Crystals that contain oxygen: band gaps

The numbers in this table are calculated, not measured: band gaps for 14 crystals that contain oxygen, from LAK runs in VASP. All geometries had been relaxed with PBEsol before this step. The column for mean atomic mass is just taken from the formula, no calculation involved.

```
crystal           structure  mean atomic mass (u)  band gap (eV)
Ca3CdO4               Pm-3m                    37          2.171
BiFeO3                 P4mm                    63          1.172
MgV2O6                 C2/m                    25          2.965
Sr2CrCoO6            P4/mmm                    38          0.000
SiO2                     P1                    20          6.279
TiSnO4               P2_1/c                    38          2.480
Ca2GeO4              P6_3mc                    31          3.448
Lu2AlGaO6                Cm                    54          4.536
ReW3O12                Amm2                    58          0.000
In2NiSnO6             P-6m2                    50          0.000
MgCdO2               P4/mmm                    42          1.348
Ta3NbO8                Immm                    64          0.000
ScPO4              I4_1/amd                    23          5.477
CuWO3      cubic perovskite                    59          0.000
```

In most cases the crystal with the higher mean atomic mass has the smaller band gap. Not every pair follows it. For Lu2AlGaO6 the mean atomic mass is 54 u and for Ca3CdO4 it is 37 u, but the band gap of Lu2AlGaO6 (4.536 eV) is larger than that of Ca3CdO4 (2.171 eV). Likewise for BiFeO3 and Sr2CrCoO6: with 63 u against 38 u, BiFeO3 has the higher mean atomic mass, yet BiFeO3 is the one whose band gap is larger (1.172 eV vs. 0.000 eV).